Table: substitution energy and change in volume per atom of point defects in crystals that contain molybdenum

This table collects calculated substitution energy and change in volume per atom for 11 point defects in crystals that contain molybdenum. The calculations used PBE+D3(BJ) and were carried out in GPAW.

| crystal | crystal structure | defect | substitution energy (eV) | change in volume (%) |
|---|---|---|---|---|
| W3MoTe5Se3 | Pm | As-doped, cell of 24 atoms | 0.96 | -1.159 |
| WMoS4 | R3m | P-doped, +1% biaxial strain in the (0001) plane, cell of 24 atoms | 1.70 | -2.057 |
| MoS2 | P6_3/mmc | W-doped, +1.5% biaxial strain in the (0001) plane, cell of 24 atoms | 0.14 | 0.060 |
| Mo2Se3S | P-6m2 | Cl-doped, cell of 36 atoms | 1.23 | 0.549 |
| MoTeS | Cm | V-doped, cell of 27 atoms | 0.11 | -1.175 |
| MoTeSe | P-6m2 | Br-doped, cell of 24 atoms | 0.96 | 0.685 |
| WMoSeS3 | P3m1 | Ta-doped, cell of 36 atoms | -0.54 | 0.467 |
| Mo2SeS3 | P-3m1 | Te-doped, cell of 36 atoms | 0.81 | 0.970 |
| ZrMoS4 | R3m | Hf-doped, cell of 24 atoms | 0.00 | 0.031 |
| W3MoS8 | Pmm2 | Sb-doped, cell of 24 atoms | 2.82 | 2.368 |
| MoSnS4 | P-6m2 | Cu-doped, cell of 24 atoms | 0.99 | -3.573 |

The data give no clear connection between change in volume per atom and substitution energy. At 2.82 eV, the substitution energy of Sb-doped W3MoS8 is the highest in the set. The substitution energy of Ta-doped WMoSeS3, -0.54 eV, is the lowest. The defects are neutral, and their energies are for atoms exchanged with the pure elements.